## Calculated minimum direct gap and Young's modulus of crystals that contain oxygen

For this exercise we take 13 crystals that contain oxygen and tabulate their minimum direct gap and Young's modulus. Every value was calculated with PBE, using the unnamed plane-wave code.

<table>
<tr><th>crystal</th><th>minimum direct gap (eV)</th><th>Young's modulus (GPa)</th></tr>
<tr><td>AlInO3 (R-3c)</td><td>2.0</td><td>187.89</td></tr>
<tr><td>K4TaSbO6 (P3)</td><td>3.1</td><td>33.99</td></tr>
<tr><td>ZnBe3O4 (Amm2)</td><td>3.6</td><td>207.97</td></tr>
<tr><td>LiNbO3 (R3c)</td><td>3.6</td><td>140.48</td></tr>
<tr><td>ScInSiGeO7 (P1)</td><td>3.2</td><td>143.28</td></tr>
<tr><td>TiO2 (I4_1/amd)</td><td>2.4</td><td>151.73</td></tr>
<tr><td>LaYAl2O6 (Imm2)</td><td>4.2</td><td>255.88</td></tr>
<tr><td>TiGeO4 (Cmmm)</td><td>1.2</td><td>294.94</td></tr>
<tr><td>CO2 (P4_12_12)</td><td>6.8</td><td>298.14</td></tr>
<tr><td>CaTiSeO2 (P3m1)</td><td>1.4</td><td>101.80</td></tr>
<tr><td>LuYTa2O8 (C2)</td><td>4.3</td><td>177.84</td></tr>
<tr><td>LaYTa2O8 (C2)</td><td>4.3</td><td>150.78</td></tr>
<tr><td>InB3O6 (C2)</td><td>3.5</td><td>60.40</td></tr>
</table>

The Young's modulus is highest for CO2 (298.14 GPa) and lowest for K4TaSbO6 (33.99 GPa). The minimum direct gap does not follow the Young's modulus in any obvious way here. A near match in Young's modulus between TiGeO4 and CO2 (294.94 GPa against 298.14 GPa) does not carry over to the minimum direct gap, which is 1.2 eV for TiGeO4 and 6.8 eV for CO2.